SevenNet calculations at the SevenNet-0+D3(BJ) level gave the volume per atom, formation energy and density of the 13 crystals that contain zirconium listed here. No calculation enters the mean atomic mass, which follows from the formula.

\begin{tabular}{lrrrr}
\hline
crystal & volume per atom (Å³) & formation energy (eV/atom) & density (g/cm³) & mean atomic mass (u) \\
\hline
ZrSiO4 (F222) & 19.093 & -2.936 & 2.7 & 30.55 \\
ZrTi3S7O (Cm) & 19.518 & -1.519 & 3.4 & 39.60 \\
ZrTiO4 (C2/m) & 13.104 & -3.217 & 4.3 & 33.85 \\
SrCaZr2O6 (Imm2) & 13.696 & -3.347 & 4.9 & 40.61 \\
SrZrAl2O6 (R32) & 10.261 & -3.128 & 5.3 & 32.88 \\
BaSr3Zr4O12 (Im-3m) & 14.708 & -3.315 & 5.4 & 47.85 \\
ZrSO (P4/nmm) & 13.743 & -2.606 & 5.6 & 46.43 \\
ZrHfSi2O8 (I-4) & 9.826 & -3.198 & 6.4 & 37.82 \\
Zr2SnPbO8 (Cmm2) & 13.246 & -2.337 & 6.6 & 53.03 \\
BaSrZrHfO6 (P4\_2/mmc) & 14.569 & -3.416 & 6.7 & 59.07 \\
Ba3Zr2HfO9 (P4/mmm) & 14.972 & -3.407 & 6.8 & 61.13 \\
Zr2HfTiO8 (Pmm2) & 10.914 & -3.322 & 6.8 & 44.73 \\
ZrHfO4 (R-3m) & 10.955 & -3.491 & 8.4 & 55.62 \\
\hline
\end{tabular}

Crystals with a higher mean atomic mass mostly have a higher density. ZrTi3S7O runs against this: its mean atomic mass is higher than that of SrZrAl2O6 (39.60 u against 32.88 u), but its density is lower (3.4 g/cm³ against 5.3 g/cm³). ZrTi3S7O has heavier atoms than SrZrAl2O6 but is still less dense. The cause is the larger room each atom of ZrTi3S7O takes up, 19.518 Å³ compared with 10.261 Å³. The density ranges from 2.7 g/cm³ for ZrSiO4 to 8.4 g/cm³ for ZrHfO4.